# Point defects in crystals that contain tungsten: change in volume per atom, density of states near the Fermi level and distance to the site's neighbours

Listed below are 20 point defects in crystals that contain tungsten with their change in volume per atom, density of states near the Fermi level and distance to the site's neighbours. These are calculated values, obtained with PBE+D3(BJ) in VASP 6.6.1.

| crystal | crystal structure | defect | change in volume (%) | DOS within 0.4 eV of the Fermi level (states/eV per atom) | mean distance to neighbours (Å) |
|---|---|---|---|---|---|
| NbWSeS3 | P3m1 | Zr-doped, cell of 24 atoms | 1.80 | 0.367 | 2.57 |
| Ta2W2TeSe7 | Cm | I-doped, cell of 24 atoms | 1.83 | 0.394 | 2.77 |
| TaReW2Se8 | Pmm2 | Cr-doped, cell of 24 atoms | -0.44 | 0.362 | 2.48 |
| W2SnS6 | P3m1 | As-doped, cell of 36 atoms | -0.68 | 0.136 | 2.57 |
| Nb2W2Se7S | Pm | 14.3% Sb | 1.29 | 0.356 | 2.94 |
| TaWS4 | P-6m2 | Nb-doped, +1% biaxial strain in the (0001) plane, cell of 24 atoms | -0.09 | 0.334 | 2.46 |
| W3MoTe8 | Pm | 6.25% As | -1.58 | 0.309 | 2.62 |
| NbWMo2S8 | Pmm2 | P-doped, cell of 24 atoms | -0.42 | 0.290 | 2.43 |
| TaWSe2S2 | P3m1 | 25% P | 0.21 | 0.358 | 2.44 |
| TaWMo2Se8 | P-6m2 | 25% Sb | 2.92 | 0.264 | 2.77 |
| VWSe4 | P-6m2 | Nb-doped, cell of 24 atoms | 0.55 | 0.416 | 2.57 |
| NbWSe4 | P-6m2 | 25% Cl | -2.71 | 0.703 | 2.57 |
| WTe2 | Pmn2_1 | 6.25% I | 1.73 | 0.281 | 2.85 |
| TaW3Se4S4 | P3m1 | In-doped, cell of 36 atoms | 2.38 | 0.330 | 2.68 |
| NbW2MoS8 | P3m1 | In-doped, cell of 36 atoms | 2.20 | 0.285 | 2.61 |
| TiWTe2S2 | P-6m2 | Sb-doped, cell of 24 atoms | -0.16 | 0.450 | 2.87 |
| TaW3Se8 | P-6m2 | 4.17% P | -0.69 | 0.287 | 2.42 |
| NbWSe2S2 | P-6m2 | Br-doped, cell of 24 atoms | 0.15 | 0.451 | 2.62 |
| WMo3Te8 | Pm | 6.25% Sb | -0.65 | 0.335 | 2.80 |
| NbWS4 | P-6m2 | 25% Sb | 5.52 | 0.231 | 3.00 |

Of the crystals in the table, NbWSe4 with 25% Cl has the highest density of states near the Fermi level, at 0.703 states/eV per atom, and As-doped W2SnS6 has the lowest density of states near the Fermi level, at 0.136 states/eV per atom. I see no clear relation between the density of states near the Fermi level and the change in volume per atom in this table.